Point defects in crystals that contain oxygen: change in volume per atom, gap between filled and empty levels and distance to the site's neighbours

Calculated values of change in volume per atom, gap between filled and empty levels and distance to the site's neighbours for 10 point defects in crystals that contain oxygen follow. Method: r2SCAN+D3(BJ), program: unnamed code.

```
crystal     crystal structure                      defect  change in volume (%)  gap between filled and empty levels (eV)  mean distance to neighbours (Å)
YTaO4                    P2/c                    6.25% Se                11.485                                     3.686                            2.464
ZnAl2O4                spinel                      25% Se                 3.940                                     2.256                            2.143
RbCOF3                 P2_1/c  Cs-doped, cell of 48 atoms                 2.224                                     7.198                            3.262
MgGeO3                    R-3  Na-doped, cell of 40 atoms                 1.583                                     0.000                            2.215
La3SO3                    R-3  As-doped, cell of 28 atoms                 1.372                                     0.039                            3.048
NaAlO2                   R-3m  Ga-doped, cell of 64 atoms                 0.587                                     5.882                            1.985
Ba2ZrTiO6               Fm-3m   N-doped, cell of 40 atoms                 0.555                                     0.000                            2.073
MgZnO2                  P-4m2  Al-doped, cell of 32 atoms                 0.146                                     0.000                            1.791
ZnWO4                    P2/c  Ga-doped, cell of 24 atoms                -1.041                                     0.000                            2.012
BaSrHfTiO6              F-43m   Y-doped, cell of 40 atoms                -1.296                                     0.000                            2.728
```

A larger gap between filled and empty levels tends to go with a larger change in volume per atom in this set. Counterexample: Cs-doped RbCOF3, gap between filled and empty levels 7.198 eV, change in volume per atom 2.224 %, against YTaO4 with 6.25% Se, gap between filled and empty levels 3.686 eV, change in volume per atom 11.485 %. The gap between filled and empty levels is larger for Cs-doped RbCOF3, the change in volume per atom smaller.